# Calculated volume per atom and formation energy for crystals that contain holmium

The table lists 8 crystals that contain holmium together with their volume per atom and formation energy, as calculated with PBE in VASP. We did not calculate the mean atomic mass. It is simply worked out from the formula.

| crystal | volume per atom (Å³) | mean atomic mass (u) | formation energy (eV/atom) |
|---|---|---|---|
| HoVC4 (Pbam) | 9.4 | 44 | 0.306 |
| Ho2Mn6Fe11 (R-3m) | 12.7 | 67 | 0.010 |
| Ho2Tm2HfNi15 (P4/mmm) | 13.7 | 86 | -0.342 |
| Ho8Ga3Fe (P6_3mc) | 24.7 | 132 | -0.365 |
| Ho3Ga6Co2 (Pmmn) | 18.0 | 94 | -0.456 |
| Ho2Ga9Ni3 (Cmcm) | 16.1 | 81 | -0.489 |
| HoNiAs2 (P4/nmm) | 18.2 | 93 | -0.866 |
| Ho2MnSe4 (I-42d) | 27.5 | 100 | -1.697 |

The formation energy ranges from -1.697 eV/atom for Ho2MnSe4 up to 0.306 eV/atom for HoVC4. As a rough rule here, the higher the formation energy, the smaller the volume per atom. The trend does not hold for Ho8Ga3Fe compared with Ho2Ga9Ni3. With -0.365 eV/atom against -0.489 eV/atom, Ho8Ga3Fe has the higher formation energy, but its volume per atom of 24.7 Å³ is larger than that of Ho2Ga9Ni3, which is 16.1 Å³. As is usual for PBE, expect slightly larger volumes than measured and therefore slightly lower densities.